We calculated the density and mean nearest-neighbour distance for 11 crystals that contain vanadium and collected the results in the table below. The method was PET-OMAD-S, and the program was UPET. The column with the mean atomic mass was taken from the formulas, not from the calculations.

<table>
<tr><th>crystal</th><th>density (g/cm³)</th><th>mean nearest-neighbour distance (Å)</th><th>mean atomic mass (u)</th></tr>
<tr><td>TaVO5 (Cm)</td><td>5.75</td><td>1.790</td><td>45</td></tr>
<tr><td>TaVO5 (Cmmm)</td><td>4.32</td><td>1.829</td><td>45</td></tr>
<tr><td>Li2VBiO6 (R3)</td><td>5.62</td><td>1.916</td><td>37</td></tr>
<tr><td>VWBC (Amm2)</td><td>11.58</td><td>2.017</td><td>64</td></tr>
<tr><td>TiTaVN3 (Imm2)</td><td>9.41</td><td>2.074</td><td>54</td></tr>
<tr><td>Sr2VInO6 (Fm-3m)</td><td>5.80</td><td>2.075</td><td>44</td></tr>
<tr><td>V3GeN (Cmcm)</td><td>6.90</td><td>2.086</td><td>48</td></tr>
<tr><td>Ta5VN3 (Cm)</td><td>14.54</td><td>2.087</td><td>111</td></tr>
<tr><td>TiTaV2C4 (P2/c)</td><td>8.20</td><td>2.090</td><td>47</td></tr>
<tr><td>VAs (Pnma)</td><td>7.10</td><td>2.419</td><td>63</td></tr>
<tr><td>VW3 (Fm-3m)</td><td>16.63</td><td>2.693</td><td>151</td></tr>
</table>

The mean nearest-neighbour distance was largest for VW3 at 2.693 Å and smallest for TaVO5 (Cm) at 1.790 Å. Next we compared the mean nearest-neighbour distance with the density. Crystals with a larger mean nearest-neighbour distance mostly had a higher density as well, though not in every case. The trend did not hold for every pair. V3GeN had the larger mean nearest-neighbour distance (2.086 Å against 2.017 Å), yet its density (6.90 g/cm³) was lower than that of VWBC (11.58 g/cm³). V3GeN and Ta5VN3 had nearly the same mean nearest-neighbour distance (2.086 Å and 2.087 Å), but their density differed clearly: 6.90 g/cm³ against 14.54 g/cm³.